# Computed defect formation energy, maximum shift of a host atom and outward shift of the neighbours of germanium vacancies

The following values are calculated, not measured: defect formation energy, maximum shift of a host atom and outward shift of the neighbours for 10 germanium vacancies, obtained with PBE in the unnamed plane-wave code.

<table>
<tr><th>crystal</th><th>crystal structure</th><th>defect</th><th>defect formation energy (eV)</th><th>max. shift of a host atom (Å)</th><th>mean outward shift of neighbours (Å)</th></tr>
<tr><td>SiGe3O8</td><td>P2/m</td><td>Ge vacancy (site 2 of 2), cell of 47 atoms</td><td>10.934</td><td>0.09</td><td>0.07</td></tr>
<tr><td>GaAuGeTe4</td><td>I-4</td><td>Ge vacancy, cell of 34 atoms</td><td>1.903</td><td>0.18</td><td>-0.18</td></tr>
<tr><td>K2GeAs2</td><td>Ibam</td><td>Ge vacancy, cell of 29 atoms</td><td>3.160</td><td>0.24</td><td>0.11</td></tr>
<tr><td>SiGe</td><td>wurtzite</td><td>Ge vacancy, cell of 35 atoms</td><td>3.207</td><td>0.33</td><td>-0.26</td></tr>
<tr><td>SiGe3</td><td>Cm</td><td>Ge vacancy (site 1 of 9), cell of 35 atoms</td><td>2.385</td><td>0.41</td><td>-0.27</td></tr>
<tr><td>Ti2SiGe</td><td>C2/m</td><td>Ge vacancy, +2.4% biaxial strain in the (001) plane, cell of 35 atoms</td><td>1.371</td><td>0.47</td><td>-0.08</td></tr>
<tr><td>Cd2GeSnO6</td><td>R3</td><td>Ge vacancy, cell of 39 atoms</td><td>10.317</td><td>0.56</td><td>0.15</td></tr>
<tr><td>SiGe11</td><td>P3m1</td><td>Ge vacancy (site 6 of 11), cell of 47 atoms</td><td>2.878</td><td>0.58</td><td>-0.18</td></tr>
<tr><td>GeSn</td><td>P2_1/m</td><td>Ge vacancy (next to 4 Sn), cell of 23 atoms</td><td>1.266</td><td>1.06</td><td>-0.43</td></tr>
<tr><td>Si4Ge5Sn</td><td>I-4m2</td><td>Ge vacancy (site 1 of 3), cell of 29 atoms</td><td>1.140</td><td>2.44</td><td>-0.65</td></tr>
</table>

As a rule, though not without exceptions, a larger outward shift of the neighbours goes together with a higher defect formation energy in this table. An exception is the Ge vacancy in Ti2SiGe: its outward shift of the neighbours (-0.08 Å) is larger than that of the Ge vacancy in SiGe (-0.26 Å), yet its defect formation energy (1.371 eV) is lower than that of the Ge vacancy in SiGe (3.207 eV). The defects are neutral, and their energies refer to atoms exchanged with the pure elements.